### Calculated density of states near the Fermi level, density and lattice parameter a for crystals with the rutile structure

8 crystals with the rutile structure with their density of states near the Fermi level, density and lattice parameter a, calculated with PBEsol in the unnamed code.

| crystal | DOS within 0.2 eV of the Fermi level (states/eV per atom) | density (g/cm³) | a (Å) |
|---|---|---|---|
| VSe2 | 0.860 | 5.92 | 5.97 |
| VS2 | 0.772 | 3.82 | 5.66 |
| IrSe2 | 1.093 | 9.51 | 5.60 |
| RhS2 | 1.187 | 5.39 | 5.29 |
| OsS2 | 0.275 | 8.25 | 5.28 |
| W2N | 0.617 | 17.16 | 5.10 |
| VO2 | 0.502 | 4.78 | 4.54 |
| MnO2 | 0.236 | 5.26 | 4.40 |

VSe2 tops the table in lattice parameter a with 5.97 Å, and MnO2 comes last with 4.40 Å. Where density of states near the Fermi level is higher, lattice parameter a is mostly larger as well. An exception is RhS2: its density of states near the Fermi level is higher than that of VSe2 (1.187 states/eV per atom against 0.860 states/eV per atom), yet its lattice parameter a is smaller (5.29 Å against 5.97 Å).